The table lists minimum direct gap and effective electron mass for 6 crystals with the zinc-blende structure, calculated with AM05 in Elk. These calculations start from structures that had already been relaxed with r2SCAN.

| crystal | minimum direct gap (eV) | electron mass (mₑ) |
|---|---|---|
| CuBr | 0.5 | 0.1 |
| CuI | 1.2 | 0.1 |
| CuCl | 0.6 | 0.2 |
| AlAs | 2.0 | 0.3 |
| AlSb | 1.4 | 0.3 |
| AlP | 3.2 | 0.3 |

The minimum direct gap ranges from 0.5 eV for CuBr up to 3.2 eV for AlP. There is a tendency for the effective electron mass to be larger in crystals whose minimum direct gap is larger. An exception appears with CuI (minimum direct gap 1.2 eV, effective electron mass 0.1 mₑ) and CuCl (minimum direct gap 0.6 eV, effective electron mass 0.2 mₑ): the crystal with the larger minimum direct gap, CuI, has the smaller effective electron mass.